For each of the 14 copper vacancies below, the defect formation energy, maximum shift of a host atom and outward shift of the neighbours were calculated with SevenNet-l3i5, using SevenNet.

| crystal | crystal structure | defect | defect formation energy (eV) | max. shift of a host atom (Å) | mean outward shift of neighbours (Å) |
|---|---|---|---|---|---|
| CaCuF4 | I4/mcm | Cu vacancy, cell of 23 atoms | 4.406 | 0.259 | 0.259 |
| Ti2AlCu | Pmmm | Cu vacancy, cell of 31 atoms | 1.496 | 0.203 | −0.034 |
| Ni2Cu7 | P-31m | Cu vacancy (next to 10 Cu and 2 Ni), cell of 26 atoms | 0.980 | 0.059 | −0.024 |
| ZnBe4Cu | F-43m | Cu vacancy, cell of 47 atoms | 0.700 | 0.092 | 0.008 |
| Cu3N | ReO3 type | Cu vacancy, cell of 31 atoms | 0.162 | 0.063 | −0.063 |
| GaCuO2 | P6_3/mmc | Cu vacancy, cell of 31 atoms | 0.686 | 0.167 | 0.060 |
| CuScO2 | P6_3/mmc | Cu vacancy, cell of 31 atoms | 0.563 | 0.161 | 0.118 |
| ThCu2H2 | P6/mmm | Cu vacancy, cell of 29 atoms | 0.704 | 0.066 | −0.066 |
| AlCu3 | P2_1/m | Cu vacancy (next to 1 Al and 11 Cu), cell of 31 atoms | 1.070 | 0.059 | −0.023 |
| Al2Cu | I4/mcm | Cu vacancy, cell of 23 atoms | 0.970 | 0.059 | −0.056 |
| ZnCu2PbS4 | I-4 | Cu vacancy (site 1 of 2), cell of 31 atoms | 1.308 | 0.071 | −0.004 |
| Cu6GeSn | Pmm2 | Cu vacancy (site 4 of 4), cell of 31 atoms | 0.280 | 0.072 | −0.024 |
| ThRbCuS3 | Cmcm | Cu vacancy, cell of 35 atoms | 0.696 | 0.217 | 0.195 |
| CuS2 | Pa-3 | Cu vacancy, cell of 23 atoms | 0.607 | 0.095 | 0.079 |

The Cu vacancy in CaCuF4 has the largest outward shift of the neighbours in the table, at 0.259 Å, while the Cu vacancy in ThCu2H2 has the smallest, at −0.066 Å. As a rule, though not always, a larger outward shift of the neighbours comes with a larger maximum shift of a host atom. The Cu vacancy in ZnBe4Cu does not follow this pattern: its outward shift of the neighbours is larger than that of the Cu vacancy in Ti2AlCu (0.008 Å against −0.034 Å), yet its maximum shift of a host atom is smaller (0.092 Å against 0.203 Å). Comparing the Cu vacancy in Ni2Cu7 with the Cu vacancy in ThCu2H2 gives a further exception. Although the outward shift of the neighbours is larger for the Cu vacancy in Ni2Cu7 (−0.024 Å) than for the Cu vacancy in ThCu2H2 (−0.066 Å), the maximum shift of a host atom of the Cu vacancy in Ni2Cu7 (0.059 Å) is smaller than that of the Cu vacancy in ThCu2H2 (0.066 Å).

These are neutral defects, with energies calculated for atoms exchanged with the pure elements.